### Crystals that contain oxygen compared by band gap, density, static permittivity and refractive index

The following table brings together 8 crystals that contain oxygen, with band gap, density, static permittivity and refractive index for each, as calculated with PBEsol in the program VASP. Whether all of these crystals can be produced is a question such calculations leave open. Some of them are, for now, purely hypothetical.

```
crystal	band gap (eV)	density (g/cm³)	static relative permittivity	long-wavelength refractive index
Ti2SiO6 (C2)	3.6	2.3	7	1.79
BaSrH3NO6 (P-6)	2.7	3.9	10	1.72
Mg2SiGeO6 (R3)	4.7	4.4	10	1.84
CsRbO2 (Imm2)	1.8	4.4	7	1.74
TiGeO4 (Pmma)	2.1	4.6	20	2.31
Ba2LaPO6 (Fm-3m)	4.1	6.5	21	2.14
Sr2TaAlO6 (R-3)	3.6	6.8	25	2.10
ZrHf3O8 (P-42m)	4.4	9.6	61	2.29
```

There is a general trend linking the two properties. Crystals whose density is higher mostly have a refractive index that is higher too. Sr2TaAlO6 and TiGeO4 go against the tendency: Sr2TaAlO6 has the higher density of the two (6.8 g/cm³ against 4.6 g/cm³), while its refractive index is lower (2.10 against 2.31). Of all the crystals listed, TiGeO4 has the highest refractive index, namely 2.31, and BaSrH3NO6 the lowest, namely 1.72.